Calculated maximum zone-centre phonon frequency without LO shift, mean nearest-neighbour distance and Poisson's ratio of crystals of space group R3m

The following table holds 15 crystals of space group R3m. For each of them the maximum zone-centre phonon frequency without LO shift, mean nearest-neighbour distance and Poisson's ratio were calculated with SevenNet-l3i5+D3(BJ), and the program used was SevenNet.

```
crystal      max. phonon at Γ, no LO shift (cm⁻¹)  mean nearest-neighbour distance (Å)  Poisson's ratio
BaSrSO                                     316.30                               2.7959           0.2721
Al2In3As3P2                                433.38                               2.4693           0.2966
BiSbTe2Se                                  167.35                               3.0152           0.3019
Li2AlGaGe2                                 347.62                               2.5718           0.3090
MgScGaO4                                   647.37                               1.9763           0.3229
SnSb2Te2Se2                                183.63                               2.9243           0.3280
ScInO3                                     573.51                               2.0943           0.3375
ScZnInO4                                   602.33                               2.0403           0.3464
Sb2Te2S                                    224.78                               2.9056           0.3474
ScZnTlO4                                   581.71                               2.0652           0.3611
ZnSnSe2                                    234.77                               2.5541           0.3632
ZnAlTlO4                                   632.35                               1.9715           0.3665
MgHgTeSe                                   262.09                               2.6585           0.3719
InSbTeSe2                                  187.01                               2.8200           0.3730
ZnInTlO4                                   550.27                               2.0989           0.3754
```

If we compare two crystals, the one with the higher maximum zone-centre phonon frequency without LO shift will in most cases have the smaller mean nearest-neighbour distance. BaSrSO and ZnSnSe2 go against the tendency. Although the maximum zone-centre phonon frequency without LO shift of BaSrSO is higher (316.30 cm⁻¹ versus 234.77 cm⁻¹), its mean nearest-neighbour distance is larger than that of ZnSnSe2 (2.7959 Å versus 2.5541 Å). The mean nearest-neighbour distance ranges from 1.9715 Å for ZnAlTlO4 up to 3.0152 Å for BiSbTe2Se.